Data on point defects in crystals that contain sulfur: maximum gap near the Fermi level and change in volume per atom

Listed here are 8 point defects in crystals that contain sulfur with their maximum gap near the Fermi level and change in volume per atom. All values were calculated with rVV10 in the unnamed code.

```
crystal     crystal structure                      defect  max. gap near the Fermi level (eV)  change in volume (%)
HfS2                CdI2 type  Er-doped, cell of 27 atoms                               0.612                   0.4
Sb2S3                    Pnma  Se-doped, cell of 40 atoms                               1.146                   0.6
SnS2                   P6_3mc  Ca-doped, cell of 24 atoms                               0.427                  −1.0
Ge8Se7S                    Pm                    6.25% Ga                               0.615                  −0.8
MoS2                 P6_3/mmc  Se-doped, cell of 24 atoms                               0.808                   1.0
GeSnS3                 P2_1/c  Se-doped, cell of 40 atoms                               1.147                   0.4
Zr2Sn2SeS7               P3m1                    3.57% Br                               0.244                   0.5
WS2                  P6_3/mmc  Lu-doped, cell of 24 atoms                               0.344                   3.3
```

No clear connection between change in volume per atom and maximum gap near the Fermi level appears in these data. The maximum gap near the Fermi level ranges from 0.244 eV for Zr2Sn2SeS7 with 3.57% Br to 1.147 eV for Se-doped GeSnS3.